### Values of refractive index, static permittivity and elastic constant C13 for crystals of space group P3m1

Calculations with PBEsol in VASP 6.6.1 gave refractive index, static permittivity and elastic constant C13 for 10 crystals of space group P3m1. The table collects the results. Unlike the other columns, the mean atomic mass follows directly from the formula.

| crystal | mean atomic mass (u) | long-wavelength refractive index | static relative permittivity | C13 (GPa) |
|---|---|---|---|---|
| CaMgTe2 | 79.90 | 2.24 | 7.48 | 26.2 |
| MgZn5Se6 | 68.75 | 2.63 | 9.77 | 37.8 |
| Mg3Te2S | 60.03 | 2.29 | 7.99 | 28.2 |
| YInN2 | 57.94 | 3.08 | 41.81 | 99.5 |
| Zn2BeSe2S | 54.96 | 2.56 | 9.55 | 43.2 |
| Ca2AsCl | 47.63 | 2.28 | 9.92 | 23.2 |
| CsTiTlH6 | 43.47 | 2.87 | 24.50 | 13.0 |
| CaMg2AsP | 38.92 | 2.94 | 15.26 | 29.0 |
| YAlO3 | 32.78 | 2.02 | 13.42 | 64.7 |
| NaLi5P2 | 14.95 | 2.63 | 12.14 | 15.0 |

Across this table, knowing the elastic constant C13 of a crystal says little about its mean atomic mass.